### The Young's modulus and minimum optical phonon frequency of crystals of space group Pnma from calculation

The calculations used PET-OMAD-S as implemented in UPET 0.3.1. They were carried out for 11 crystals of space group Pnma. The table gives the resulting Young's modulus and minimum optical phonon frequency.

\begin{tabular}{lrr}
\hline
crystal & Young's modulus (GPa) & min. optical phonon at Γ (cm⁻¹) \\
\hline
ScPdSi & 166 & 101.64 \\
Sr2Sn & 37 & 48.85 \\
CaF2 & 83 & 83.54 \\
Mg3PN & 162 & 53.34 \\
MgAgN & 126 & 65.05 \\
Ta2C3 & 438 & 106.56 \\
ZrNiSi & 237 & 125.35 \\
K2S3 & 22 & 36.03 \\
NiB & 292 & 178.04 \\
TlAgTe & 28 & 23.35 \\
TiO2 & 61 & 49.73 \\
\hline
\end{tabular}

In most pairs of crystals, the one with the higher Young's modulus also has the higher minimum optical phonon frequency. An exception appears with Mg3PN and CaF2. With 162 GPa, Mg3PN has the higher Young's modulus, while CaF2 has 83 GPa. The minimum optical phonon frequency of Mg3PN, 53.34 cm⁻¹, is lower than the 83.54 cm⁻¹ of CaF2. Sorted by Young's modulus, the table starts with K2S3 at 22 GPa. It ends with Ta2C3 at 438 GPa.